**Maximum atomic spin moments of crystals of two elements**

Listed here are 15 crystals of two elements together with their maximum atomic spin moments. The values were computed with r2SCAN in Quantum ESPRESSO 7.5. Structural relaxation had been carried out earlier with PBEsol, not with the method of these calculations. The mean atomic mass requires no calculation of the kind described here. It is fixed by the formula.

```
crystal           max. spin moment of an atom (μB)  mean atomic mass (u)
NiF2 (rutile)                                1.692                  32.2
CrN (I4/mmm)                                 2.322                  33.0
FeB (Pnma)                                   2.185                  33.3
NiO (Cmc2_1)                                 1.528                  37.3
AlFe (CsCl type)                             2.215                  41.4
FeP (Pnma)                                   1.359                  43.4
TiCo (CsCl type)                             1.419                  53.4
TiCu (CsCl type)                             0.673                  55.7
MnCo (P4/mmm)                                3.328                  56.9
FeNi (P4/mmm)                                3.031                  57.3
FeCo (CsCl type)                             3.184                  57.4
ZrV (CsCl type)                              2.523                  71.1
CoRu (P3m1)                                  1.921                  80.0
CoRh (P4/mmm)                                2.219                  80.9
NiPt (P4/mmm)                                0.881                 126.9
```

In this table the maximum atomic spin moment and the mean atomic mass show no clear relation. FeB and CoRh have nearly the same maximum atomic spin moment (2.185 μB and 2.219 μB) but clearly different values of mean atomic mass (33.3 u and 80.9 u). The largest maximum atomic spin moment in the table is that of MnCo, at 3.328 μB, and the smallest is that of TiCu, at 0.673 μB.